Log entry: density and mean nearest-neighbour distance of crystals that contain lithium

Table of density and mean nearest-neighbour distance for 10 crystals that contain lithium. The calculations were done in VASP with optB86b-vdW.

```
crystal                   density (g/cm³)  mean nearest-neighbour distance (Å)
LiCl (zinc blende)                   1.73                                2.365
LiCl (CsCl type)                     2.05                                2.813
LiCl (rock salt)                     2.13                                2.547
LiGaSi (half-Heusler)                3.46                                2.536
Li2AlRhO4 (P-3m1)                    3.98                                1.828
Li2Ga2SiGe (P-4m2)                   4.05                                2.561
LiGaGe (half-Heusler)                4.56                                2.604
Li2InRhO4 (P-3m1)                    4.83                                1.865
LiZnCu2 (P4/mmm)                     6.67                                2.593
LiWO3 (cubic perovskite)             6.77                                2.103
```

We see no clear connection between mean nearest-neighbour distance and density for these crystals. Of all crystals in the table, LiCl (CsCl type) has the largest mean nearest-neighbour distance (2.813 Å) and Li2AlRhO4 the smallest mean nearest-neighbour distance (1.828 Å).